## Calculated band gaps of crystals of three elements

Calculated band gaps are given for 11 crystals of three elements. The calculations used G0W0@r2SCAN and were run in VASP 6.6.1. Structures were taken from a prior relaxation with r2SCAN+rVV10. Unlike the other columns, the mean atomic mass is obtained from the formula and not computed.

```
crystal            mean atomic mass (u)  band gap (eV)
Ge2Bi2Se5 (P-3m1)                 106.5           0.61
In2Ge2O5 (P-3m1)                   50.5           0.73
Sn2TeSe (Pmn2_1)                  111.0           0.77
Pb2TeSe (Pmn2_1)                  155.2           0.98
Sc2Ge2O5 (P-3m1)                   35.0           1.56
Mg3Sn5O8 (P4mm)                    49.7           1.83
Zn3Sn5O8 (P4mm)                    57.4           1.94
SnPbO2 (Pbcm)                      89.5           2.03
SnPbO2 (Pma2)                      89.5           2.19
ReTe2Cl12 (P-1)                    57.8           2.60
PbIF (P4/nmm)                     117.7           2.94
```

At the upper end of the band gap range is PbIF with 2.94 eV. At the lower end is Ge2Bi2Se5 with 0.61 eV. No clear relation between the mean atomic mass and the band gap is apparent in this table.